**Calculated band gap and effective electron mass of crystals of space group P4mm**

Calculated values of band gap and effective electron mass follow for 7 crystals of space group P4mm. Method: vdW-DF-cx. Program: SIESTA 5.4.2.

```
crystal,band gap (eV),electron mass (mₑ)
BaCaSn2O6,0.55,0.16
ZnSn3O4,0.84,0.43
GePbO2,0.89,0.24
MgSn3O4,0.98,0.43
MgGeO2,1.48,0.82
MgPbO2,1.56,0.52
BaTiO3,1.79,0.59
```

As a rule, though with exceptions, a crystal with a larger band gap here also has a larger effective electron mass. Not every pair follows the tendency. GePbO2 has a larger band gap than ZnSn3O4 (0.89 eV and 0.84 eV), but its effective electron mass is smaller (0.24 mₑ and 0.43 mₑ). The band gap ranges from 0.55 eV for BaCaSn2O6 to 1.79 eV for BaTiO3. Mean band gap: 0.79 eV for the 3 crystals that contain tin, 1.43 eV for the rest.